**Calculated Poisson's ratio and minimum optical phonon frequency of crystals of three elements**

For 18 crystals of three elements, the table shows Poisson's ratio and minimum optical phonon frequency. These are results of PBE+D3(BJ) calculations run in GPAW.

<table>
<tr><th>crystal</th><th>Poisson's ratio</th><th>min. optical phonon at Γ (cm⁻¹)</th></tr>
<tr><td>RhAsI (P3m1)</td><td>0.34</td><td>98.2</td></tr>
<tr><td>CdHgI4 (P-4m2)</td><td>0.32</td><td>16.2</td></tr>
<tr><td>GaCuS2 (P4/mmm)</td><td>0.29</td><td>72.7</td></tr>
<tr><td>MgCdCl4 (C2/m)</td><td>0.28</td><td>70.3</td></tr>
<tr><td>ZrSnCl8 (P2)</td><td>0.27</td><td>42.6</td></tr>
<tr><td>WMoO4 (P-6m2)</td><td>0.27</td><td>24.3</td></tr>
<tr><td>GaIn3Se4 (Cm)</td><td>0.27</td><td>41.1</td></tr>
<tr><td>TiPbI6 (R3)</td><td>0.25</td><td>27.8</td></tr>
<tr><td>ZnSn3O4 (Pmm2)</td><td>0.25</td><td>62.9</td></tr>
<tr><td>BiSbSe3 (R3m)</td><td>0.24</td><td>48.6</td></tr>
<tr><td>PtSnS4 (C2/m)</td><td>0.24</td><td>94.8</td></tr>
<tr><td>HfSiSe (P4/nmm)</td><td>0.22</td><td>97.1</td></tr>
<tr><td>ZrSeS (P3m1)</td><td>0.21</td><td>115.8</td></tr>
<tr><td>Hf2SeS3 (P3m1)</td><td>0.21</td><td>24.7</td></tr>
<tr><td>ZrHfSe4 (P-3m1)</td><td>0.21</td><td>26.6</td></tr>
<tr><td>ZrHf2Se6 (P-31m)</td><td>0.20</td><td>57.6</td></tr>
<tr><td>Be2SbI (P3m1)</td><td>0.20</td><td>45.1</td></tr>
<tr><td>Ge2CO2 (I-4m2)</td><td>0.19</td><td>167.6</td></tr>
</table>

The Poisson's ratio ranges from 0.19 for Ge2CO2 to 0.34 for RhAsI. The Poisson's ratio and the minimum optical phonon frequency show no obvious connection here.